**Films with (10-10) faces compared by mean nearest-neighbour distance and density of states near the Fermi level**

Calculated values of mean nearest-neighbour distance and density of states near the Fermi level for 10 films with (10-10) faces follow. All runs used PBE in CP2K.

```
crystal           crystal structure                     film  mean nearest-neighbour distance (Å)  DOS within 0.2 eV of the Fermi level (states/eV per atom)
Ti(10-10)                       hcp                    5.1 Å                               2.7555                                                       2.12
Ta2WPN2(10-10)                    –    9 Å, P at the surface                               2.1353                                                       0.55
NbN(10-10)                NiAs type                    7.7 Å                               2.1587                                                       0.46
NiTe(10-10)                       –  10 Å, Te at the surface                               2.5892                                                       0.68
WN(10-10)                 NiAs type                    4.9 Å                               2.1172                                                       0.42
HfN(10-10)                NiAs type                    8.2 Å                               2.2094                                                       0.36
Ti2Al7Pt6(10-10)                  –  11 Å, Ti at the surface                               2.4985                                                       0.55
Ta2WN3(10-10)                     –    9 Å, N at the surface                               2.0168                                                       0.44
Al3Pt2(10-10)                     –  11 Å, Al at the surface                               2.4876                                                       0.29
PdRu(10-10)                       –   9 Å, Ru at the surface                               2.6595                                                       1.95
```

The largest mean nearest-neighbour distance belongs to Ti(10-10), the smallest to Ta2WN3(10-10). Crystals with a larger mean nearest-neighbour distance mostly have a higher density of states near the Fermi level. One exception: Al3Pt2(10-10) has a larger mean nearest-neighbour distance than Ta2WPN2(10-10) (2.4876 Å against 2.1353 Å), while its density of states near the Fermi level is lower (0.29 states/eV per atom against 0.55 states/eV per atom).